## Crystals that contain zirconium and their calculated volume per atom, longitudinal speed of sound, elastic constant C12 and elastic constant C44

The table below lists the volume per atom, longitudinal speed of sound, elastic constant C12 and elastic constant C44 of 10 crystals that contain zirconium, as calculated with rigid-ion Morse in LAMMPS 22 Jul 2025.

```
crystal       structure  volume per atom (Å³)  longitudinal speed of sound (km/s)  C12 (GPa)  C44 (GPa)
Sr3ZrTiO7          I4mm                  14.3                                6.82         64       53.0
BaSrZr2O6         I-42m                  14.5                                7.08        100       77.8
ZrO2           fluorite                  11.0                                9.15        118      111.0
Zr4TiO10           R-3m                  10.8                                8.96        174      223.4
Sr3Zr2SnO9       P4/mmm                  14.1                                7.40         76       76.5
BaSr2Zr3O9        P-3m1                  14.5                                7.54        104      129.6
BaSrZrGeO6        F-43m                  13.0                                7.10        136      110.5
Mg2ZrTiO6            R3                  11.2                                7.71        126       53.7
Ba2SrZrTi2O9      P-3m1                  13.2                                7.03        108       80.4
Sr2ZrSnO6          P4mm                  14.0                                7.22         79       79.1
```

For the 7 crystals that contain strontium, the mean volume per atom amounts to 13.9 Å³, compared with 11.0 Å³ for the remainder of the table. On the whole, crystals with a larger volume per atom have a lower elastic constant C12. Consider, as a counterexample, BaSr2Zr3O9 and Sr3Zr2SnO9. The volume per atom is 14.5 Å³ for BaSr2Zr3O9 and 14.1 Å³ for Sr3Zr2SnO9, whereas the elastic constant C12 is 104 GPa and 76 GPa, so the elastic constant C12 of BaSr2Zr3O9 is higher despite its larger volume per atom.